Computed band gaps of crystals with the wurtzite structure

For 14 crystals with the wurtzite structure, the band gaps were computed with VASP using HSE06. The values are collected in the table below. Before these calculations, all structures were relaxed with PBEsol. Only the mean atomic mass is independent of the calculations. It is obtained from the formula of each crystal.

| crystal | mean atomic mass (u) | band gap (eV) |
|---|---|---|
| BN | 12.41 | 6.5 |
| GaN | 41.87 | 3.2 |
| NiSe | 68.83 | 0.0 |
| CdO | 64.20 | 1.1 |
| CuCl | 49.50 | 2.5 |
| GaP | 50.35 | 2.2 |
| GeC | 42.32 | 3.3 |
| SiC | 20.05 | 3.2 |
| SiGe | 50.36 | 1.0 |
| BeO | 12.51 | 9.5 |
| CuF | 41.27 | 1.6 |
| SiSn | 73.40 | 0.8 |
| SnC | 65.36 | 1.9 |
| AlSb | 74.37 | 1.7 |

The band gap ranges from 0.0 eV for NiSe to 9.5 eV for BeO. The table shows a general tendency for the mean atomic mass to decrease with increasing band gap, even if individual crystals depart from it. The tendency is not without exceptions. Thus CuCl has a larger band gap than CuF (2.5 eV against 1.6 eV), yet its mean atomic mass is higher: 49.50 u compared with 41.27 u. In the series SiC 3.2 eV, GeC 3.3 eV, SnC 1.9 eV, one element is replaced at each step by the next member down its group, but the band gap does not change in one direction throughout.